For 11 crystals of space group P2/m, the volume per atom, density of states near the Fermi level and density were calculated with LDA, using SIESTA 5.4.2, and the results are collected in the following table. Unlike the other columns, the mean atomic mass is not calculated but taken from the formula.

\begin{tabular}{lrrrr}
\hline
crystal & volume per atom (Å³) & DOS within 0.2 eV of the Fermi level (states/eV per atom) & mean atomic mass (u) & density (g/cm³) \\
\hline
AgAu3Sb & 19.9 & 0.339 & 164.1 & 13.70 \\
Nb3W & 16.7 & 1.016 & 115.6 & 11.52 \\
TaWSe4 & 20.0 & 0.501 & 113.4 & 9.42 \\
WSnSe4 & 22.9 & 0.380 & 103.1 & 7.48 \\
ZrTiTe2Se2 & 24.8 & 0.297 & 92.0 & 6.17 \\
Fe2NiPt & 11.8 & 0.907 & 91.4 & 12.85 \\
PtMoS4 & 17.3 & 0.548 & 69.9 & 6.72 \\
NbPtS4 & 18.2 & 0.608 & 69.4 & 6.31 \\
TiSnSe2S2 & 21.4 & 0.281 & 64.8 & 5.03 \\
NbCrC & 11.4 & 0.636 & 52.3 & 7.59 \\
TiSnS4 & 19.7 & 0.201 & 49.1 & 4.13 \\
\hline
\end{tabular}

In general, a higher density of states near the Fermi level goes together with a smaller volume per atom. Not every pair follows this pattern. For WSnSe4 the density of states near the Fermi level is 0.380 states/eV per atom and for TiSnS4 it is 0.201 states/eV per atom, so WSnSe4 has the higher density of states near the Fermi level, yet the volume per atom of WSnSe4, 22.9 Å³, is larger than the 19.7 Å³ of TiSnS4.

The volume per atom ranges from 11.4 Å³ for NbCrC to 24.8 Å³ for ZrTiTe2Se2. Separating the 4 crystals that contain selenium from the others gives mean volumes per atom of 22.3 Å³ and 16.4 Å³, respectively.